Computed volume per atom and density across crystals that contain nickel

For this exercise we computed the volume per atom and density of 13 crystals that contain nickel with PET-OMAD-S, using UPET, and collected the results in the following table. The mean atomic mass in the table is not a result of the calculations, since it follows directly from the chemical formula.

```
crystal     structure  mean atomic mass (u)  volume per atom (Å³)  density (g/cm³)
Ni8Si3Ge           Pm                  52.2                 10.84              8.0
Lu2Ni12P7         P-6                  60.5                 11.87              8.5
Ni3Sb            Pmmn                  74.5                 12.43             10.0
NiRh3           P-6m2                  91.9                 12.81             11.9
NiCu4Ag2Pt     P4/mmm                  90.5                 13.00             11.6
NiPdSi2        P2_1/m                  55.3                 13.24              6.9
Al4NiPt3        Im-3m                  94.0                 13.78             11.3
TiNi2RuSi8       Cmmm                  40.9                 14.08              4.8
Al7In2Ni6          R3                  51.4                 14.32              6.0
Al7Ni          I4/mmm                  30.9                 14.93              3.4
NiAsSe          P2_13                  70.9                 16.13              7.3
YScNi2Bi2       P-4m2                 111.5                 20.69              9.0
Ca3NiReSe7       I4mm                  76.5                 22.61              5.6
```

Crystals with a higher mean atomic mass tend to have a higher density as well. Not every pair follows the trend. Compare Ca3NiReSe7 and Ni8Si3Ge: the mean atomic mass is 76.5 u for Ca3NiReSe7 and 52.2 u for Ni8Si3Ge, while the density is 5.6 g/cm³ and 8.0 g/cm³, so here the density is lower for the crystal whose mean atomic mass is higher. Why is Ca3NiReSe7 less dense than Ni8Si3Ge despite its heavier atoms? Its atoms each take up 22.61 Å³, whereas those of Ni8Si3Ge need only 10.84 Å³, and since density equals mean atomic mass over volume per atom, that is what decides the comparison. The density is highest for NiRh3, at 11.9 g/cm³, and lowest for Al7Ni, at 3.4 g/cm³.